**Calculated lattice parameter a and lattice parameter b of crystals of space group Pm that contain germanium**

Below are the lattice parameter a and lattice parameter b of 11 crystals of space group Pm that contain germanium. They were calculated with RPBE. The program was SIESTA.

```
crystal,a (Å),b (Å)
Mg3In3SiGe,6.866,4.38
Mg3In3Ge2,6.307,4.32
Ru4Si3Ge,5.874,3.01
Co2Pd2Si3Ge,5.477,3.28
Co2Pt2Si3Ge,5.420,3.42
Ni4Si3Ge,5.410,3.27
ZrHfSiGe,5.383,3.90
CoNiSiGe,5.375,3.28
Co2Ni2Si3Ge,5.349,3.19
ZrTaSiGe,5.271,3.89
ZrVSiGe,5.215,3.80
```

Mg3In3SiGe has the largest lattice parameter a in the table, at 6.866 Å. ZrVSiGe has the smallest, at 5.215 Å. In this table, the lattice parameter b and the lattice parameter a show no clear relation.

In the series Co2Ni2Si3Ge 5.349 Å, Co2Pd2Si3Ge 5.477 Å, Co2Pt2Si3Ge 5.420 Å, one element is replaced by the next one down its group. The lattice parameter a shows no steady trend along the series. 3 crystals in the table contain zirconium. Their mean lattice parameter a is 5.290 Å. The mean for the other crystals is 5.760 Å.